The table gives minimum direct gaps of 11 crystals that contain magnesium. These are calculated values, obtained with G0W0@LDA in ABINIT. Structures were not relaxed in these runs. They had been relaxed earlier with PBE. Mean atomic mass comes from the chemical formula, not from the calculations.

| crystal | structure | mean atomic mass (u) | minimum direct gap (eV) |
|---|---|---|---|
| KMgF3 | cubic perovskite | 24.1 | 11.6 |
| MgO | wurtzite | 20.2 | 5.8 |
| MgO2 | R-3m | 18.8 | 5.2 |
| Mg3Se2S | P3m1 | 43.8 | 3.7 |
| MgTe | wurtzite | 76.0 | 3.4 |
| BaMg2P2 | P-3m1 | 49.6 | 2.6 |
| MgTe | NiAs type | 76.0 | 2.5 |
| MgS2 | R-3m | 29.5 | 2.3 |
| CaMg2Sb2 | P-3m1 | 66.4 | 1.9 |
| MgZrSeC | P3m1 | 51.6 | 1.6 |
| BaMg2Bi2 | P-3m1 | 120.8 | 0.9 |

KMgF3 has the largest minimum direct gap in the table, at 11.6 eV. BaMg2Bi2 has the smallest, at 0.9 eV. Crystals with a larger minimum direct gap mostly have a lower mean atomic mass. An exception: MgTe (wurtzite) has a larger minimum direct gap than MgS2 (3.4 eV, 2.3 eV), but a higher mean atomic mass (76.0 u, 29.5 u).